PW91 calculations in ABINIT 10.8.3 gave the minimum direct gaps listed here for 7 crystals of two elements. Each structure was first relaxed with PBEsol. The mean atomic mass follows directly from the formula.

| crystal | mean atomic mass (u) | minimum direct gap (eV) |
|---|---|---|
| SnO2 (P3_121) | 50 | 1.88 |
| CdS (wurtzite) | 72 | 1.16 |
| ZnS (R3m) | 49 | 2.21 |
| ZnSe (zinc blende) | 72 | 1.33 |
| ZnS (P6_3mc) | 49 | 2.21 |
| CdTe (wurtzite) | 120 | 0.75 |
| SiC (zinc blende) | 20 | 4.58 |

The largest minimum direct gap belongs to SiC (4.58 eV), the smallest to CdTe (0.75 eV). The minimum direct gap mostly falls as the mean atomic mass rises: a higher mean atomic mass tends to come with a smaller minimum direct gap.